### Table of surface energy and mean nearest-neighbour distance for films with (110) faces that contain silicon

Here are calculated surface energy and mean nearest-neighbour distance for 11 films with (110) faces that contain silicon. The calculations were done with PET-MAD-S 1.6 in UPET 0.3.1.

| crystal | crystal structure | film | surface energy (J/m²) | mean nearest-neighbour distance (Å) |
|---|---|---|---|---|
| Li2SiO3(110) | Cmc2_1 | 9.3 Å | 1.096 | 1.69 |
| SiO2(110) | rutile | 9.0 Å | 1.475 | 1.73 |
| Si2GeC(110) | Pmc2_1 | 9.0 Å | 0.970 | 1.98 |
| BSi2As(110) | I-42d | 3.6 Å | 1.244 | 1.99 |
| NiPtSi2(110) | P4mm | 9.2 Å | 0.776 | 2.35 |
| TaIrSi2(110) | Pmn2_1 | 10.0 Å | 1.267 | 2.44 |
| HfTiSi4(110) | F222 | 4.2 Å | 2.027 | 2.45 |
| TiSiGe(110) | F222 | 6.3 Å | 1.616 | 2.47 |
| TiPtSi(110) | half-Heusler | 10.4 Å | 2.238 | 2.48 |
| HfTiSi2Ge2(110) | F222 | 6.6 Å | 1.598 | 2.50 |
| MoSi2(110) | I4/mmm | 13.5 Å | 2.184 | 2.54 |

Crystals with a larger mean nearest-neighbour distance mostly have a higher surface energy as well, though not in every case. One case against the trend: for NiPtSi2(110) the mean nearest-neighbour distance is 2.35 Å and the surface energy is 0.776 J/m², for SiO2(110) the mean nearest-neighbour distance is 1.73 Å and the surface energy is 1.475 J/m². The larger mean nearest-neighbour distance here comes with the lower surface energy. The largest mean nearest-neighbour distance in the table belongs to MoSi2(110) (2.54 Å), the smallest to Li2SiO3(110) (1.69 Å).